Computed values of volume per atom and bulk modulus across crystals that contain cobalt

This section reports calculated volume per atom and bulk modulus for 10 crystals that contain cobalt. All values were obtained with PET-OMat-S as implemented in UPET 0.3.1.

| crystal | volume per atom (Å³) | bulk modulus (GPa) |
|---|---|---|
| CoCu2SnS4 (C2) | 19.76 | 73 |
| CoCuAs4 (P-1) | 17.73 | 90 |
| Co2SeS (P-6m2) | 13.70 | 110 |
| Ti2CoNiSi2 (P2_1/m) | 13.11 | 169 |
| SrCoGe2O6 (C2/c) | 13.06 | 93 |
| AlCo2Mo (Cmmm) | 12.54 | 200 |
| CoCu (Imma) | 11.34 | 170 |
| CoCu (Pmm2) | 11.34 | 170 |
| Fe2Co3Ni3Pd (P31m) | 11.21 | 196 |
| MnFeCo2 (Pmmm) | 10.55 | 110 |

There is a general tendency for the volume per atom to be smaller in crystals with a higher bulk modulus. One departure from the trend concerns AlCo2Mo and MnFeCo2. With a bulk modulus of 200 GPa, AlCo2Mo lies above MnFeCo2 at 110 GPa, but its volume per atom, 12.54 Å³, is larger than that of MnFeCo2, 10.55 Å³. These results do not demonstrate that all of the crystals can be made, and some exist only as hypothetical structures.